## Maximum shift of a host atom and outward shift of the neighbours for point defects in crystals that contain carbon

This table holds maximum shift of a host atom and outward shift of the neighbours of 12 point defects in crystals that contain carbon, all worked out by calculation in UPET with PET-OMAD-S.

| crystal | crystal structure | defect | max. shift of a host atom (Å) | mean outward shift of neighbours (Å) |
|---|---|---|---|---|
| W2C | Pbcn | C vacancy, cell of 23 atoms | 0.070 | -0.06 |
| Ta3NbC4 | Cmmm | Nb vacancy, cell of 31 atoms | 0.070 | -0.01 |
| TiMoC | P3m1 | Mo vacancy, cell of 26 atoms | 0.087 | 0.05 |
| HfTa2NbC4 | P2/m | Hf-on-Ta antisite (site 2 of 2), cell of 32 atoms | 0.032 | 0.03 |
| Hf4C3N | R-3m | N-on-C antisite (site 2 of 2), cell of 32 atoms | 0.016 | 0.01 |
| Nb6AlSiC4 | P-6m2 | Al vacancy, cell of 47 atoms | 0.078 | -0.02 |
| SiC | wurtzite | Si-on-C antisite, +1.5% biaxial strain in the (0001) plane, cell of 36 atoms | 0.264 | 0.26 |
| SiPbC2 | R3m | Si-on-Pb antisite, −1% biaxial strain in the (0001) plane, cell of 28 atoms | 0.324 | -0.28 |
| Si4Ge3C | P-43m | C-on-Ge antisite, cell of 32 atoms | 0.371 | -0.37 |
| Zr2HfCN2 | P3m1 | N vacancy (next to 6 Zr), cell of 23 atoms | 0.059 | 0.05 |
| Zr4TiC5 | C2/m | Zr vacancy (site 1 of 2), cell of 29 atoms | 0.169 | 0.11 |
| Nb2AlC | P6_3/mmc | C vacancy, cell of 31 atoms | 0.022 | 0.01 |

The maximum shift of a host atom and the outward shift of the neighbours show no obvious connection here. Of the crystals listed, the Si-on-C antisite in SiC has the largest outward shift of the neighbours (0.26 Å). The smallest belongs to the C-on-Ge antisite in Si4Ge3C (-0.37 Å).